# The electron affinity, band gap and ionisation energy of films that contain arsenic from calculation

Calculated values of electron affinity, band gap and ionisation energy for 6 films that contain arsenic are collected in the table. All calculations used PBEsol and were run in SIESTA. Geometries come from a separate, earlier relaxation with PBE.

```
crystal           crystal structure                   film  electron affinity (eV)  band gap (eV)  ionisation energy (eV)
Al5As4P(11-20)                  R3m                  8.0 Å                     4.2           1.16                     5.3
Al4Ga2As3P3(100)                  –  8 Å, P at the surface                     4.1           1.18                     5.3
GaAlAs2(11-20)                 P3m1                 10.1 Å                     3.9           1.37                     5.2
Ga3InAs4(010)                    Cm                  8.3 Å                     3.8           1.33                     5.1
Ga4As3P(11-20)                  R3m                  8.0 Å                     3.9           1.13                     5.0
GaInSbAs(11-20)                P3m1                  8.7 Å                     3.8           1.04                     4.9
```

A mean electron affinity of 4.1 eV is found for the 3 crystals that contain phosphorus, compared with 3.8 eV for all others. Crystals with a higher ionisation energy tend to have a larger electron affinity as well. Compared with Ga4As3P(11-20), Ga3InAs4(010) has a higher ionisation energy (5.1 eV against 5.0 eV) but a smaller electron affinity (3.8 eV against 3.9 eV), contrary to the trend.